The table lists the formation energy, elastic constant C44 and mean nearest-neighbour distance of 7 crystals of space group I4/mcm, all calculated with PET-OMAD-S in UPET.

```
crystal,formation energy (eV/atom),C44 (GPa),mean nearest-neighbour distance (Å)
NbV4Si3,-0.566,78,2.4418
TaV4Si3,-0.555,79,2.4451
Ti2Ir,-0.563,32,2.6193
AlPt3,-0.709,106,2.6481
Hf2Rh,-0.574,12,2.7534
CsInSe2,-0.903,9,2.8556
InAgI2,-0.415,7,3.0032
```

No crystal in the table exceeds the elastic constant C44 of AlPt3, and none falls below that of InAgI2. As the elastic constant C44 grows, the mean nearest-neighbour distance tends to fall, though not in every case. An exception appears between AlPt3 (elastic constant C44 106 GPa, mean nearest-neighbour distance 2.6481 Å) and NbV4Si3 (elastic constant C44 78 GPa, mean nearest-neighbour distance 2.4418 Å). The elastic constant C44 is higher for AlPt3, but its mean nearest-neighbour distance is larger.